This table covers 7 point defects in crystals that contain selenium. For each crystal it gives distance to the site's neighbours, change in volume per atom and density of states near the Fermi level, as calculated with PBE+D3 in CP2K 2026.2.

```
crystal      crystal structure                                                                 defect  mean distance to neighbours (Å)  change in volume (%)  DOS within 0.4 eV of the Fermi level (states/eV per atom)
Sn2TeSe2S                 P3m1     Bi-doped, −1% biaxial strain in the (0001) plane, cell of 24 atoms                           3.1502                  0.12                                                       0.31
In2Sb2Te5Se                 Cm                                                                 20% Bi                           3.1293                  0.08                                                       0.37
GaSbTeSe2                  R3m                                             Bi-doped, cell of 35 atoms                           3.0262                  0.21                                                       0.18
Sn2TeSeS2                 P3m1  Bi-doped, −0.75% biaxial strain in the (0001) plane, cell of 24 atoms                           3.0103                  3.56                                                       0.30
Sn4Te3Se2S3                 Pm                                             Cl-doped, cell of 24 atoms                           2.8850                  0.47                                                       0.28
Ge2Se3S                   P3m1                                             Sb-doped, cell of 24 atoms                           2.5346                  3.50                                                       0.36
Cu3AsSe4                 I-42m                                                               8.33% Zn                           2.4707                  1.04                                                       0.42
```

The change in volume per atom ranges from 0.08 % for In2Sb2Te5Se with 20% Bi to 3.56 % for Bi-doped Sn2TeSeS2. Crystals with a larger change in volume per atom mostly have a smaller distance to the site's neighbours. The rule has exceptions. One exception is Bi-doped Sn2TeSeS2. Its change in volume per atom of 3.56 % exceeds the 1.04 % of Cu3AsSe4 with 8.33% Zn. Its distance to the site's neighbours, 3.0103 Å, is nevertheless larger than the 2.4707 Å of Cu3AsSe4 with 8.33% Zn. The mean change in volume per atom is 1.91 % for crystals that contain sulfur. There are 4 of them. The remaining crystals average 0.44 %.